Below are lattice parameter b and lattice parameter a of 13 crystals of space group Pm that contain silicon. All values come from vdW-DF-cx calculations run in SIESTA.

```
crystal      b (Å)   a (Å)
Ti2CoPtSi4    2.89  5.9468
TaV3Si3Ge     3.04  4.7043
Co2Ni2SiGe3   3.28  5.3345
Ni2PtSi2Ge    3.35  4.9166
CoPtIr2Si4    3.36  5.4381
CoNi2PtSi4    3.36  5.2582
CoPd2PtSi4    3.42  5.4686
CoPt3Si2Ge2   3.58  5.5495
Ti3TaSi3Ge    3.60  4.4578
HfTi3Si4      3.67  5.0618
Ti3VSi2Ge2    3.67  4.9885
Zr3HfSi4      3.78  5.2842
Zr3TaSi3Ge    3.80  5.2478
```

The lattice parameter a and the lattice parameter b show no clear relation in this table.